For 8 sheets that contain germanium, the electron affinity, band gap and ionisation energy were calculated with HSE06, using VASP. The results are given in the table below. The structures entering these calculations were taken from an earlier relaxation with PBEsol.

```
crystal   electron affinity (eV)  band gap (eV)  ionisation energy (eV)
Ge4Te3S                     3.31            0.9                   4.219
Ge4TeSe3                    3.20            1.1                   4.343
GeS                         2.94            1.8                   4.777
Ge3SnC4                     2.31            2.9                   5.165
HgGeI4                      4.60            1.7                   6.291
GeSnS4                      5.21            1.9                   7.077
GeSnSeO3                    4.31            3.2                   7.483
CdGeCl6                     4.55            4.1                   8.677
```

Of all crystals listed, CdGeCl6 has the largest band gap (4.1 eV), while Ge4Te3S has the smallest (0.9 eV). In most cases, the crystals with a larger band gap are also those with a higher ionisation energy. The tendency does not hold for every pair. For GeS, the band gap is larger than for HgGeI4 (1.8 eV and 1.7 eV), but the ionisation energy is lower (4.777 eV and 6.291 eV).